# Volumes per atom of crystals of two elements

The table lists volumes per atom for 14 crystals of two elements, calculated with PET-OMat-S in UPET. The mass column is derived from the formula alone.

```
crystal             mean atomic mass (u)  volume per atom (Å³)
TiO (P-62m)                        31.93                  10.5
Fe3Ni5 (Amm2)                      57.62                  10.5
Cu7Si (Fm-3m)                      59.11                  11.8
AlCu3 (P-6m2)                      54.41                  12.7
Ni3Sn (Cu3Au type)                 73.70                  12.9
Hf3C2 (P4/mbm)                    111.90                  13.6
V3Al (Pm-3n)                       44.95                  13.9
Ru3Mo (P-6m2)                      99.79                  14.3
MnZn3 (P-6m2)                      62.77                  14.3
TiCu (R-3m)                        55.71                  14.4
CuPt3 (P-6m2)                     162.20                  14.8
Au3W5 (Im-3m)                     188.76                  16.6
AuPt (WC type)                    196.03                  16.7
TiAg (P4/nmm)                      77.87                  17.5
```

As a rule, the mean atomic mass is higher in crystals whose volume per atom is larger. The tendency does not hold for V3Al and Cu7Si. Despite a larger volume per atom (13.9 Å³ against 11.8 Å³), V3Al has a lower mean atomic mass, 44.95 u against 59.11 u.